**Minimum direct gap and maximum zone-centre phonon frequency without LO shift for crystals of space group Pc**

For 7 crystals of space group Pc, minimum direct gap and maximum zone-centre phonon frequency without LO shift were calculated with PBEsol, using the unnamed plane-wave code.

| crystal | minimum direct gap (eV) | max. phonon at Γ, no LO shift (cm⁻¹) |
|---|---|---|
| HfTiO4 | 3.0 | 773 |
| Mg2SiGeN4 | 3.6 | 874 |
| PdPtI4 | 0.7 | 220 |
| PdPtBr4 | 1.0 | 263 |
| PdPtCl4 | 1.2 | 361 |
| ZrTiO4 | 3.0 | 767 |
| ZrSnO4 | 3.1 | 738 |

Mg2SiGeN4 has the highest maximum zone-centre phonon frequency without LO shift in the table, 874 cm⁻¹, and PdPtI4 the lowest, 220 cm⁻¹. The minimum direct gap and the maximum zone-centre phonon frequency without LO shift tend to rise together: a larger minimum direct gap mostly comes with a higher maximum zone-centre phonon frequency without LO shift. The trend fails for ZrSnO4 against HfTiO4. Minimum direct gap: 3.1 eV and 3.0 eV. Maximum zone-centre phonon frequency without LO shift: 738 cm⁻¹ and 773 cm⁻¹. So ZrSnO4 has the larger minimum direct gap, yet its maximum zone-centre phonon frequency without LO shift is lower. 3 crystals here contain platinum. Their maximum zone-centre phonon frequency without LO shift averages 281 cm⁻¹, against 788 cm⁻¹ for the others.